Computed lattice parameter a, elastic constant C11 and elastic constant C33: crystals with the wurtzite structure

Below are lattice parameter a, elastic constant C11 and elastic constant C33 of 15 crystals with the wurtzite structure. All values were calculated with PET-MAD-S 1.6 in UPET 0.3.1.

| crystal | a (Å) | C11 (GPa) | C33 (GPa) |
|---|---|---|---|
| GeSn | 4.3359 | 90.04 | 107 |
| GaAs | 3.9958 | 122.56 | 142 |
| PbSe | 5.1835 | 44.46 | 95 |
| AlAs | 4.0079 | 128.80 | 148 |
| MgO | 3.2957 | 196.30 | 110 |
| BeS | 3.4388 | 190.11 | 218 |
| GaP | 3.8393 | 152.89 | 179 |
| MgS | 4.0273 | 87.32 | 85 |
| BeSe | 3.6443 | 155.07 | 175 |
| CuO | 3.1210 | 161.96 | 259 |
| BeTe | 3.9940 | 107.59 | 123 |
| InP | 4.1636 | 108.05 | 129 |
| HgS | 4.1981 | 72.07 | 87 |
| VN | 3.0277 | 242.20 | 416 |
| BN | 2.5424 | 913.66 | 1022 |

- The lattice parameter a is largest for PbSe, at 5.1835 Å, and smallest for BN, at 2.5424 Å.
- Crystals with a higher elastic constant C11 mostly have a smaller lattice parameter a.
- An exception: AlAs has a higher elastic constant C11 than BeTe (128.80 GPa against 107.59 GPa), while its lattice parameter a is larger (4.0079 Å against 3.9940 Å).
- Down one group the lattice parameter a rises steadily, as the series BeS 3.4388 Å, BeSe 3.6443 Å, BeTe 3.9940 Å shows.